# Data brief: degree of spin polarisation near the Fermi level, mean nearest-neighbour distance and net spin moment per atom of crystals that contain cobalt

Below are degree of spin polarisation near the Fermi level, mean nearest-neighbour distance and net spin moment per atom of 12 crystals that contain cobalt. None of the values is measured. They were computed in VASP with BEEF-vdW.

| crystal | degree of spin polarisation (%) | mean nearest-neighbour distance (Å) | net moment per atom (μB) |
|---|---|---|---|
| Fe2CoGe (F-43m) | 1.12 | 2.480 | 1.293 |
| VCo2 (Immm) | 38.04 | 2.507 | 0.523 |
| Fe2CoSn (F-43m) | 38.84 | 2.601 | 1.409 |
| CoPt3 (Cu3Au type) | 40.10 | 2.763 | 0.775 |
| Fe2CoSi (F-43m) | 44.52 | 2.430 | 1.246 |
| GaFe2Co (F-43m) | 44.73 | 2.493 | 1.403 |
| Fe2CoPb (F-43m) | 49.32 | 2.662 | 1.514 |
| GaFeCo2 (Heusler) | 49.47 | 2.483 | 1.256 |
| ZnFeCo2 (Heusler) | 52.86 | 2.480 | 1.251 |
| Ti2FeCoSb2 (R3m) | 61.25 | 2.561 | 0.153 |
| FeCo (CsCl type) | 62.27 | 2.470 | 2.264 |
| Ti2MnCoSb2 (R3m) | 67.36 | 2.565 | 0.325 |

At the top of the mean nearest-neighbour distance range is CoPt3, with 2.763 Å. At the bottom is Fe2CoSi, with 2.430 Å. In this set, the net spin moment per atom does not follow the mean nearest-neighbour distance in any clear way. Down one group: Fe2CoSi 2.430 Å, Fe2CoGe 2.480 Å, Fe2CoSn 2.601 Å, Fe2CoPb 2.662 Å. The mean nearest-neighbour distance rises at each step. Compare ZnFeCo2 and FeCo. Their mean nearest-neighbour distances are 2.480 Å and 2.470 Å, nearly equal. Their net spin moments per atom are 1.251 μB and 2.264 μB, clearly apart.